A table of calculated degree of spin polarisation near the Fermi level, maximum atomic spin moment and density of states near the Fermi level for crystals that contain iron

The table lists the degree of spin polarisation near the Fermi level, maximum atomic spin moment and density of states near the Fermi level of 20 crystals that contain iron, calculated with optB88-vdW in SIESTA. The calculations were carried out on structures relaxed with PBEsol. The mean atomic mass in the table was obtained directly from the formula and not from the calculations.

| crystal | degree of spin polarisation (%) | mean atomic mass (u) | max. spin moment of an atom (μB) | DOS within 0.2 eV of the Fermi level (states/eV per atom) |
|---|---|---|---|---|
| FeB (Pnma) | 76 | 33.3 | 1.14 | 0.781 |
| Fe3NiN (Pm-3m) | 50 | 48.0 | 2.33 | 1.055 |
| FeCo4 (C2/m) | 62 | 58.3 | 2.53 | 1.023 |
| Fe5Cu4Pt (P4/mmm) | 60 | 72.8 | 2.59 | 0.770 |
| MnFeCo3Ni3 (P4mm) | 2 | 58.0 | 2.60 | 1.248 |
| FeNi2 (P2/m) | 64 | 57.7 | 2.63 | 0.892 |
| Fe6NiPd (P4/mmm) | 62 | 62.5 | 2.64 | 0.989 |
| Fe6NiPt (P4/mmm) | 60 | 73.6 | 2.65 | 0.972 |
| SrLaFe2O6 (P4/mmm) | 49 | 43.4 | 2.69 | 0.310 |
| Fe2CoPd (Cmcm) | 59 | 69.3 | 2.69 | 0.720 |
| Fe5Co4Pt (P4/mmm) | 59 | 71.0 | 2.78 | 0.777 |
| Fe4Co3Rh (P4/mmm) | 65 | 62.9 | 2.84 | 0.849 |
| Fe5Pd4Pt (P4/mmm) | 57 | 90.0 | 2.88 | 0.647 |
| Fe2CoNi4Pt (Pmm2) | 52 | 75.1 | 2.89 | 0.678 |
| MnFeCo3Pt3 (P4mm) | 5 | 109.1 | 2.91 | 1.145 |
| FeNiPt2 (Pmmm) | 32 | 126.2 | 2.98 | 1.052 |
| FeCoPd2 (P2/m) | 72 | 81.9 | 2.98 | 0.932 |
| Fe3NiPdPt (P4mm) | 72 | 88.0 | 3.04 | 1.024 |
| FeRuBi2O6 (P4/mmm) | 52 | 67.1 | 3.31 | 0.464 |
| MnFeNiPd (P4mm) | 54 | 69.0 | 3.56 | 0.716 |

The maximum atomic spin moment tended to rise with the mean atomic mass. The comparison of Fe5Pd4Pt with MnFeNiPd ran counter to this: a mean atomic mass of 90.0 u against 69.0 u came with a maximum atomic spin moment of 2.88 μB against 3.56 μB, so the maximum atomic spin moment of Fe5Pd4Pt was smaller. The extremes of the maximum atomic spin moment were 3.56 μB for MnFeNiPd and 1.14 μB for FeB.